**Crystals of space group I4_1/amd: calculated formation energy, Fermi velocity and volume per atom**

The following table contains calculated values of the formation energy, Fermi velocity and volume per atom for 7 crystals of space group I4_1/amd. The calculations were performed in VASP with PBEsol.

```
crystal  formation energy (eV/atom)  mean Fermi velocity (×10⁵ m/s)  volume per atom (Å³)
ThPb                          −0.28                           3.987                 29.43
NbAl                          −0.24                           4.341                 16.49
NiCu                           0.03                           2.071                 10.79
NiPd                           0.05                           2.526                 12.62
NbIn                           0.08                           3.228                 19.09
NbCu                           0.21                           2.856                 14.64
NiAg                           0.26                           2.176                 13.45
```

The Fermi velocity ranges from 2.071 ×10⁵ m/s for NiCu to 4.341 ×10⁵ m/s for NbAl. In general, crystals with a higher Fermi velocity also have a larger volume per atom, although the relation is not strict.

One exception is NbAl, compared with ThPb. Although the Fermi velocity of NbAl is higher (4.341 ×10⁵ m/s against 3.987 ×10⁵ m/s), its volume per atom (16.49 Å³) is smaller than that of ThPb (29.43 Å³). A mean Fermi velocity of 2.258 ×10⁵ m/s is obtained for the 3 crystals that contain nickel, against 3.603 ×10⁵ m/s for all others.